**A look at the density of states near the Fermi level, distance to the site's neighbours and change in volume per atom of point defects in crystals that contain titanium**

Here are 13 point defects in crystals that contain titanium, each with its density of states near the Fermi level, distance to the site's neighbours and change in volume per atom. None of these numbers is measured. They come from r2SCAN calculations that I ran in VASP 6.6.1.

```
crystal     crystal structure                      defect  DOS within 0.4 eV of the Fermi level (states/eV per atom)  mean distance to neighbours (Å)  change in volume (%)
Ti3Sb                   Pm-3n  Sn-doped, cell of 32 atoms                                                      1.401                            2.933                   0.2
Ti                        hcp                    5.56% Sr                                                      1.189                            3.069                   5.2
TiVSi2                   Pmmm                       25% W                                                      0.594                            2.738                   1.7
Ti3TaSi4                 Pmmm                      25% Sn                                                      0.555                            2.915                   8.9
TiSi                     Cmmm                    6.25% Hf                                                      0.546                            2.818                   1.6
TiH2                 fluorite   F-doped, cell of 24 atoms                                                      0.536                            2.028                   4.3
Ti2TaNbSi4               Pmmm  Ge-doped, cell of 32 atoms                                                      0.453                            2.859                   0.6
Ti8Al4CN3               P-3m1                     11.1% O                                                      0.422                            2.117                  −0.2
HfTi7N8                  C2/m                     12.5% O                                                      0.412                            2.233                   0.4
HfTi7Si8                   Pm                    12.5% Al                                                      0.400                            2.642                   1.6
HfTi2N3                 P-3m1  Zr-doped, cell of 24 atoms                                                      0.364                            2.241                   0.3
TiS                   WC type  Sn-doped, cell of 36 atoms                                                      0.333                            2.650                   2.5
Ti3GeC2              P6_3/mmc                    16.7% Zr                                                      0.298                            2.223                   4.2
```

The highest density of states near the Fermi level in the table belongs to Sn-doped Ti3Sb, at 1.401 states/eV per atom, and the lowest to Ti3GeC2 with 16.7% Zr, at 0.298 states/eV per atom. I see a general tendency for the density of states near the Fermi level to be higher when the distance to the site's neighbours is larger. It is a tendency, not a law. Sn-doped TiS and F-doped TiH2 break the pattern. With 2.650 Å, Sn-doped TiS has the larger distance to the site's neighbours (against 2.028 Å for F-doped TiH2), while its density of states near the Fermi level of 0.333 states/eV per atom is lower than the 0.536 states/eV per atom of F-doped TiH2. For Sn-doped Ti3Sb and Ti3TaSi4 with 25% Sn, the distances to the site's neighbours of 2.933 Å and 2.915 Å are practically the same, while the densities of states near the Fermi level of 1.401 states/eV per atom and 0.555 states/eV per atom differ clearly.